## Crystals that contain antimony: band gap and mean nearest-neighbour distance

Calculated values (sX-LDA, VASP 6.6.1) of the band gap and mean nearest-neighbour distance are listed for 8 crystals that contain antimony.

| crystal | band gap (eV) | mean nearest-neighbour distance (Å) |
|---|---|---|
| GaB2SbAs2 (P3m1) | 0.7 | 2.1184 |
| Al2GaSbAs2 (P3m1) | 0.6 | 2.4535 |
| Al2SbAs (P-6m2) | 0.0 | 2.6555 |
| ZnSnSb2 (I-42d) | 0.4 | 2.6741 |
| ZnCdSn2Sb4 (I-4) | 0.2 | 2.6984 |
| MgAuSb (half-Heusler) | 0.0 | 2.7691 |
| MgAgSb (half-Heusler) | 0.0 | 2.7862 |
| MgInSb (half-Heusler) | 0.0 | 3.0184 |

Average band gap of the 3 crystals that contain magnesium: 0.0 eV. Of the others: 0.4 eV. In most cases, the crystal with the larger band gap has the smaller mean nearest-neighbour distance. Counterexample: ZnCdSn2Sb4 and Al2SbAs. Band gap: 0.2 eV and 0.0 eV. Mean nearest-neighbour distance: 2.6984 Å and 2.6555 Å. So ZnCdSn2Sb4 has the larger band gap and yet the larger mean nearest-neighbour distance.